The table that follows gives calculated values of density, volume per atom and band gap for 10 crystals of space group I4/mmm that contain nitrogen. All calculations were run in VASP 6.6.1 with PBE.

```
crystal,density (g/cm³),volume per atom (Å³),band gap (eV)
Sc3BN4,3.919,10.7,0.00
Y2Sc2BN5,4.627,12.5,0.00
Y2Sc2AlN5,4.847,12.5,0.21
Y2Sc2GaN5,5.321,12.7,0.27
Sc2InN3,5.657,12.1,0.57
YSc2InN4,5.670,12.8,0.70
Y2Sc2InN5,5.683,13.2,0.32
Y2ScInN4,5.995,13.6,0.49
Nb2CN,7.955,11.1,0.00
Hf5CN4,13.474,11.8,0.00
```

A clear trend appears in Y2Sc2BN5 0.00 eV, Y2Sc2AlN5 0.21 eV, Y2Sc2GaN5 0.27 eV, Y2Sc2InN5 0.32 eV: with each step down the group, the band gap increases. Where the band gap is larger, the volume per atom is usually larger too. A comparison of Sc2InN3 with Y2Sc2GaN5 runs the other way. With 0.57 eV against 0.27 eV, the band gap of Sc2InN3 is larger, while its volume per atom, 12.1 Å³ against 12.7 Å³, is smaller. Taken together, the 4 crystals that contain indium reach a mean band gap of 0.52 eV. For the remaining crystals the mean is 0.08 eV.